**Calculated density and volume per atom of crystals that contain sulfur**

The table below lists the density and volume per atom of 10 crystals that contain sulfur. All values were calculated with r2SCAN using the unnamed code.

\begin{tabular}{lrr}
\hline
crystal & density (g/cm³) & volume per atom (Å³) \\
\hline
ZnCu2SiS4 (I-4) & 4.0 & 17.92 \\
Pb6Te3SeS2 (P31m) & 6.2 & 39.20 \\
Li2PdPt2SN8 (C2/m) & 7.2 & 10.73 \\
CeS (rock salt) & 6.2 & 22.98 \\
Zn6SeS5 (P-62m) & 5.2 & 16.84 \\
CdHg5S6 (P31m) & 7.0 & 25.95 \\
CdCu2SnTe2S2 (Fmm2) & 5.5 & 25.46 \\
Na4SeSO8 (F222) & 3.0 & 13.16 \\
Sr2FeCuSO3 (P4/nmm) & 5.2 & 14.84 \\
Yb2SO (P4/mmm) & 9.2 & 17.72 \\
\hline
\end{tabular}

The values of the volume per atom are scattered without apparent order when they are set against the density. The density follows directly from two quantities, the mean atomic mass and the volume per atom. Their quotient, formed with the mass in u and the volume in Å³, is converted to g/cm³ by the factor 1.6605. Among the crystals listed, Pb6Te3SeS2 has the largest volume per atom, at 39.20 Å³, whereas the smallest volume per atom, 10.73 Å³, belongs to Li2PdPt2SN8.